**Calculated volume per atom and elastic constant C11 for crystals that contain cadmium**

The table lists the volume per atom and elastic constant C11 of 10 crystals that contain cadmium, calculated with PET-OMAD-S+D3(BJ) in UPET 0.3.1.

```
crystal,volume per atom (Å³),C11 (GPa)
NaInCd2Se4 (I-42m),28.10,55
CdSe (zinc blende),27.26,66
Cd6TeSe3S2 (P3m1),27.01,75
Cd4SeS3 (P3m1),24.81,84
CdS (zinc blende),24.03,76
Zn2Cd4Se3S3 (P3m1),23.72,85
ZnCd2HgS4 (P3m1),22.75,89
Mg4CdS5 (I-4m2),22.29,88
Zn4CdS5 (R3m),19.67,115
Be3CdSe3S (R3m),18.17,125
```

The elastic constant C11 peaks at 125 GPa for Be3CdSe3S and bottoms out at 55 GPa for NaInCd2Se4. Crystals with a higher elastic constant C11 mostly have a smaller volume per atom. Compare Cd4SeS3 with CdS: Cd4SeS3 has the higher elastic constant C11 (84 GPa versus 76 GPa) but the larger volume per atom (24.81 Å³ versus 24.03 Å³).